**Crystals that contain phosphorus compared by mean nearest-neighbour distance and Young's modulus**

Calculations with PET-OMat-S+D3(BJ) in UPET supplied the mean nearest-neighbour distance and Young's modulus for the 16 crystals that contain phosphorus listed here. The column for mean atomic mass stands apart from the others, since it is obtained from the formula alone. Calculations of this kind cannot show whether all of these crystals can actually be made, and some of them exist only on paper.

```
crystal      structure  mean nearest-neighbour distance (Å)  mean atomic mass (u)  Young's modulus (GPa)
In2AsP             R3m                                2.577                 83.88                     72
GaIn4Sb2P3          Cm                                2.541                 86.54                     68
In2AsP          Pmn2_1                                2.574                 83.88                     73
Al2GaSbP2        I-4m2                                2.427                 51.23                     94
ZrHfP2Cl2           Pm                                2.555                 67.09                     54
RbCdP           P4/nmm                                2.960                 76.28                     43
Al6GaP7          I-4m2                                2.360                 32.03                    121
Ga2InP3         P6_3mc                                2.389                 57.86                    102
Cd2Sn2AsP3          C2                                2.543                 78.76                     73
CdAsP       I2_12_12_1                                2.422                 72.77                     58
AlInSbP             Cm                                2.486                 73.63                     76
In3AsP2             Cc                                2.566                 80.22                     74
Ga2InP3           P3m1                                2.384                 57.86                    101
CaMg2BiP          P3m1                                2.737                 65.73                     76
Ga4InAsP4          I-4                                2.387                 59.25                    107
GaInP2            P3m1                                2.410                 61.62                     95
```

Broadly speaking, Young's modulus and mean nearest-neighbour distance move in opposite directions in this table. The trend fails for CaMg2BiP against CdAsP: CaMg2BiP leads in Young's modulus (76 GPa against 58 GPa), but its mean nearest-neighbour distance is larger (2.737 Å against 2.422 Å). The spread in Young's modulus is bounded by RbCdP, at 43 GPa, and Al6GaP7, at 121 GPa. For the 7 members of the table that contain gallium, the mean Young's modulus comes to 98 GPa. The other crystals reach a mean of 67 GPa.